# Crystals that contain indium compared by shear modulus and maximum zone-centre phonon frequency without LO shift

The table lists the shear modulus and maximum zone-centre phonon frequency without LO shift of 9 crystals that contain indium, calculated with PET-MAD-S 1.6 in UPET. The mean atomic mass column is obtained from the formula, not from the calculations.

| crystal | mean atomic mass (u) | shear modulus (GPa) | max. phonon at Γ, no LO shift (cm⁻¹) |
|---|---|---|---|
| InCuSe2 (Pmn2_1) | 84.1 | 19.43 | 233.2 |
| InSe (rock salt) | 96.9 | 21.88 | 84.3 |
| In6AsP5 (Cm) | 76.6 | 28.60 | 327.3 |
| In4AsP2N (R3m) | 76.3 | 30.76 | 517.7 |
| GaIn4P5 (R3m) | 68.4 | 32.94 | 364.2 |
| GaIn3As2N2 (Pmm2) | 74.0 | 37.50 | 485.2 |
| ScAlIn4N6 (P3m1) | 51.3 | 57.96 | 760.4 |
| AlGa3In4N8 (P-4) | 50.5 | 79.98 | 695.0 |
| ScAl2In3N6 (C2/m) | 44.0 | 128.72 | 673.0 |

There is a general tendency for the shear modulus to decrease as the mean atomic mass increases. InSe and InCuSe2 go against this: InSe has the higher mean atomic mass (96.9 u against 84.1 u), yet its shear modulus is higher (21.88 GPa against 19.43 GPa). Splitting the table, the 3 crystals that contain aluminium average 88.89 GPa in shear modulus, while the others average 28.52 GPa. The extremes of shear modulus are ScAl2In3N6 with 128.72 GPa and InCuSe2 with 19.43 GPa.